**Films with (010) faces: calculated band gap and surface energy**

The band gap and surface energy given here for 11 films with (010) faces were obtained by calculation, with r2SCAN as the method and the unnamed code as the code.

| crystal | crystal structure | film | band gap (eV) | surface energy (J/m²) |
|---|---|---|---|---|
| KClO3(010) | P2_1/m | 16.8 Å | 5.7 | 0.236 |
| CuWO4(010) | P2/c | 5.5 Å | 0.6 | 0.401 |
| AuSn4(010) | Ccce | 11.7 Å | 0.0 | 0.417 |
| CaF2(010) | Pnma | 5.3 Å | 7.7 | 0.741 |
| Ta2O5(010) | Pmmn | 13.1 Å | 1.6 | 0.823 |
| MgVO3(010) | Cmcm | 10.1 Å | 1.6 | 0.877 |
| Ni3Sn3Bi(010) | Cm | 4.1 Å | 0.0 | 0.900 |
| MgAl5(010) | C2/m | 5.8 Å | 0.0 | 0.903 |
| Ti2SiGe(010) | C2/m | 5.4 Å | 0.0 | 1.707 |
| Ta2VC3(010) | Immm | 4.4 Å | 0.0 | 1.718 |
| Ti2CN(010) | C2/m | 4.5 Å | 0.0 | 3.604 |

In general, a larger band gap goes along with a lower surface energy in these crystals, with some exceptions. One exception is MgVO3(010) compared with AuSn4(010). Although the band gap of MgVO3(010) is larger, at 1.6 eV against 0.0 eV, its surface energy of 0.877 J/m² is higher than the 0.417 J/m² of AuSn4(010). Another case that does not follow the tendency involves CaF2(010) and CuWO4(010). The band gap of CaF2(010) is larger (7.7 eV against 0.6 eV), but its surface energy of 0.741 J/m² is higher than that of CuWO4(010), which is 0.401 J/m². For the 4 entries that contain oxygen, the surface energy averages 0.584 J/m², compared with 1.427 J/m² for all other entries.